For 13 films that contain titanium, we calculated work function and density of states near the Fermi level with LDA as implemented in Quantum ESPRESSO, and the results are collected below. The structures used here had already been relaxed with r2SCAN.

| crystal | crystal structure | film | work function (eV) | DOS within 0.2 eV of the Fermi level (states/eV per atom) |
|---|---|---|---|---|
| TiRu2Si(110) | Heusler | 18.9 Å | 4.7 | 0.26 |
| TiPtSi2(100) | Pmn2_1 | 8.0 Å | 4.6 | 0.50 |
| TiH2(110) | fluorite | 13.9 Å | 3.6 | 0.54 |
| ZrTiSi3Ge(100) | C2 | 6.5 Å | 4.3 | 0.61 |
| TiNbB2(010) | Amm2 | 9.8 Å | 4.1 | 0.64 |
| TiAl2CoNi2(010) | Amm2 | 8.1 Å | 4.8 | 0.78 |
| TiSi(010) | Cmmm | 8.2 Å | 3.8 | 0.88 |
| TiMoN(110) | I4_1md | 7.4 Å | 3.8 | 0.89 |
| TiSe(11-20) | NiAs type | 10.1 Å | 4.2 | 0.90 |
| Ti2N(001) | rutile | 7.5 Å | 3.4 | 1.06 |
| TiNi3(111) | Cu3Au type | 4.1 Å | 5.0 | 1.17 |
| HfTi3(0001) | P6_3/mmc | 9.3 Å | 4.5 | 1.61 |
| TiAl(101) | P4/mmm | 4.6 Å | 4.5 | 1.63 |

For these crystals, the density of states near the Fermi level does not follow the work function in any consistent way. The highest density of states near the Fermi level in the table belongs to TiAl(101) (1.63 states/eV per atom), the lowest to TiRu2Si(110) (0.26 states/eV per atom). Averaged over the 4 crystals that contain silicon, the density of states near the Fermi level is 0.56 states/eV per atom, compared with 1.02 states/eV per atom for the rest.